### Crystals that contain manganese: computed net spin moments per atom

Using VASP at the LAK level, we obtain the net spin moments per atom of 7 crystals that contain manganese, listed in the table. The crystal structures stem from an earlier relaxation with PBE. The column for the mean atomic mass follows from each formula and needs no calculation.

| crystal | structure | net moment per atom (μB) | mean atomic mass (u) |
|---|---|---|---|
| Mn2O3 | R-3c | 0.00 | 31.6 |
| V3MnAg2O8 | R3m | 0.57 | 39.4 |
| LiNbMnO4 | P4_322 | 0.71 | 31.3 |
| Ta2MnFeO8 | Cm | 0.73 | 50.1 |
| MgMn6Al3As3 | P-6m2 | 1.14 | 50.7 |
| Li2MnSn | Heusler | 1.18 | 46.9 |
| Mn5CdSe6 | C2/m | 2.08 | 71.7 |

The net spin moment per atom and the mean atomic mass tend to move together: where the net spin moment per atom is larger, the mean atomic mass is usually higher too. A case that does not fit is the comparison of LiNbMnO4 (net spin moment per atom 0.71 μB, mean atomic mass 31.3 u) with Mn2O3 (net spin moment per atom 0.00 μB, mean atomic mass 31.6 u), where the larger net spin moment per atom is accompanied by a lower mean atomic mass. The net spin moment per atom is largest for Mn5CdSe6, at 2.08 μB, and smallest for Mn2O3, at 0.00 μB. Averaging over the 4 crystals that contain oxygen, we obtain a net spin moment per atom of 0.50 μB. The remaining crystals average 1.47 μB.